This brief covers 8 crystals of space group C2. Their effective hole mass and effective electron mass, as listed in the table, were calculated with PBE in CP2K 2026.2. Prior to these calculations, all structures were relaxed using PBEsol. Mean atomic mass is included as a quantity fixed by the formula, independent of the calculations.

```
crystal     hole mass (mₑ)  mean atomic mass (u)  electron mass (mₑ)
ZnGa2Se2S2            0.34                 60.98                0.18
LaYTa2O8              2.13                 59.81                1.27
Hf2Si3PbN8            1.87                 54.32                0.46
Li2TaNbO6             1.49                 38.37                1.71
LuScSi2O7             3.09                 35.28                2.28
Si2SnO6               2.85                 30.10                0.58
ZrSi2O6               3.98                 27.04                0.66
Si3CO8                2.14                 18.69                0.92
```

Of all entries, the effective hole mass is largest for ZrSi2O6, at 3.98 mₑ, and smallest for ZnGa2Se2S2, at 0.34 mₑ. As a rule, though not without exception, the crystals with a higher mean atomic mass show a smaller effective hole mass. The tendency does not hold for LaYTa2O8 and Li2TaNbO6. Although LaYTa2O8 has a higher mean atomic mass (59.81 u, against 38.37 u for Li2TaNbO6), its effective hole mass of 2.13 mₑ is larger than the 1.49 mₑ of Li2TaNbO6. For the 5 crystals that contain silicon, the effective hole mass averages 2.79 mₑ. The remaining crystals average 1.32 mₑ. A close agreement in mean atomic mass between ZnGa2Se2S2 (60.98 u) and LaYTa2O8 (59.81 u) is not reflected in their effective hole mass, which is 0.34 mₑ for ZnGa2Se2S2 and 2.13 mₑ for LaYTa2O8.